# Table of maximum atomic spin moment, mean nearest-neighbour distance, formation energy and density of states near the Fermi level for crystals that contain iron

The table lists maximum atomic spin moment, mean nearest-neighbour distance, formation energy and density of states near the Fermi level for 19 crystals that contain iron. All values were calculated at the PBEsol level with VASP 6.6.1.

```
crystal,structure,max. spin moment of an atom (μB),mean nearest-neighbour distance (Å),formation energy (eV/atom),DOS within 0.2 eV of the Fermi level (states/eV per atom)
FeSnBi2O6,R3,3.6,2.0929,-1.32,0.36
LaFe2PbO6,R32,2.7,2.0427,-1.90,0.36
FeNiB8,C2/m,0.4,1.7531,0.05,0.46
Ga2FeTe4,P-42m,3.0,2.5813,-0.11,0.48
Fe2PtPb,F-43m,2.9,2.7151,0.29,0.60
ScFeBC,P4mm,1.5,1.8348,-0.24,0.60
GaFe2Sb,Pmn2_1,2.0,2.4646,-0.01,0.65
FeCuCl4,Cmmm,3.6,2.3453,-0.66,0.71
MnFeNiPd,P4mm,3.5,2.5221,0.01,0.73
Fe2Ni5Pt,P4/mmm,2.9,2.4774,-0.11,0.81
FeCoCuPd,Pmmm,2.9,2.5189,0.06,0.82
FeCo4Ni3,P-4m2,2.7,2.4335,-0.02,0.86
YFe5,P6/mmm,1.9,2.4707,-0.05,0.89
Hf2FePt3,R-3m,2.2,2.6613,-0.74,0.89
FeNiPd2,P2/m,3.0,2.6034,0.02,1.00
FeCoNiPt,P4mm,2.9,2.4157,0.02,1.03
MnFe3,Cmmm,2.2,2.4009,0.04,1.06
Fe5Pt,P-3m1,2.7,2.5013,0.12,1.13
Nd2FeNiO6,P4/mmm,2.9,2.0223,-2.27,1.85
```

There is no evident relation between formation energy and density of states near the Fermi level among these crystals.